### Computed volume per atom, effective hole mass and density of crystals that contain silver

I calculated volume per atom, effective hole mass and density for 13 crystals that contain silver with r2SCAN, using the unnamed plane-wave code. The results are collected in the table below. The column with the mean atomic mass comes from the formulas, not from the calculations.

```
crystal              volume per atom (Å³)  hole mass (mₑ)  mean atomic mass (u)  density (g/cm³)
Ag2HCl (R-3m)                      15.370           0.168                  63.0             6.81
Cd2AgCCl (P4/mmm)                  18.431           0.449                  76.0             6.85
AgSbS (Pnma)                       27.157           0.216                  87.2             5.33
AlGaCuAgTe4 (I-4)                  28.969           0.191                  97.3             5.58
Ag4Br3Cl (P-43m)                   29.507           0.708                  88.3             4.97
BaAg2O2 (I4_1/amd)                 18.540           0.670                  77.0             6.90
Sc2CuAgS4 (I-42m)                  22.343           1.304                  48.7             3.62
CaMgAlAgS4 (I-4)                   23.795           1.882                  40.9             2.86
Zn2AlAgSe2S2 (Fmm2)                21.956           0.931                  61.0             4.61
CdCuAgSiS4 (I-4)                   20.560           0.591                  55.0             4.44
GaAg2BTeSe3 (P1)                   23.162           0.269                  82.6             5.92
Zn2AlAgO4 (I-42m)                  12.113           2.217                  41.2             5.65
Al2TlAgF8 (I4/mmm)                 13.320           1.241                  43.2             5.38
```

In most cases a higher mean atomic mass goes along with a smaller effective hole mass. This does not hold for Ag4Br3Cl and Ag2HCl. Although Ag4Br3Cl has the higher mean atomic mass (88.3 u against 63.0 u), its effective hole mass of 0.708 mₑ is larger than that of Ag2HCl, 0.168 mₑ. The largest effective hole mass in the table belongs to Zn2AlAgO4 (2.217 mₑ), the smallest to Ag2HCl (0.168 mₑ).